Results for formation energy and maximum atomic spin moment of crystals that contain gallium

Calculated values of the formation energy and maximum atomic spin moment are reported here for 10 crystals that contain gallium. All calculations were carried out in VASP at the PBE+U level.

| crystal | structure | formation energy (eV/atom) | max. spin moment of an atom (μB) |
|---|---|---|---|
| VGaO4 | P3_121 | -2.305 | 0.00 |
| KGaNiF6 | Imma | -2.807 | 1.84 |
| LiGaNiF6 | P-31c | -2.804 | 1.86 |
| Sr2MnGa3O8 | P2_1 | -2.516 | 3.79 |
| Sr3MnGaO6 | C2/c | -2.701 | 3.87 |
| Li2Mn3GaO6 | C2 | -2.124 | 4.58 |
| EuGa4Co | Cmcm | -0.366 | 6.68 |
| GdGa2Pt2 | P4/nmm | -0.928 | 6.92 |
| Gd3GaNi2Pd6 | P6_3/mmc | -0.658 | 6.95 |
| Gd2Ga3Ru | P6_3/mmc | -0.590 | 6.98 |

The lowest formation energy was calculated for KGaNiF6 and the highest for EuGa4Co, with values of -2.807 eV/atom and -0.366 eV/atom respectively. Where the maximum atomic spin moment is larger, the formation energy is mostly higher too. One exception is given by LiGaNiF6, whose maximum atomic spin moment (1.86 μB) is larger than that of VGaO4 (0.00 μB) while its formation energy (-2.804 eV/atom) is lower than that of VGaO4 (-2.305 eV/atom). A deviation of the same kind is observed for Gd3GaNi2Pd6 relative to EuGa4Co. The maximum atomic spin moment of Gd3GaNi2Pd6 is larger, at 6.95 μB against 6.68 μB, but a lower formation energy is obtained for it (-0.658 eV/atom against -0.366 eV/atom). Among the crystals, 3 contain gadolinium. Their mean formation energy is -0.725 eV/atom, against -2.232 eV/atom for the remainder.

It should be kept in mind that the possibility of making all of these crystals is not shown by such calculations. Some of them exist only on paper.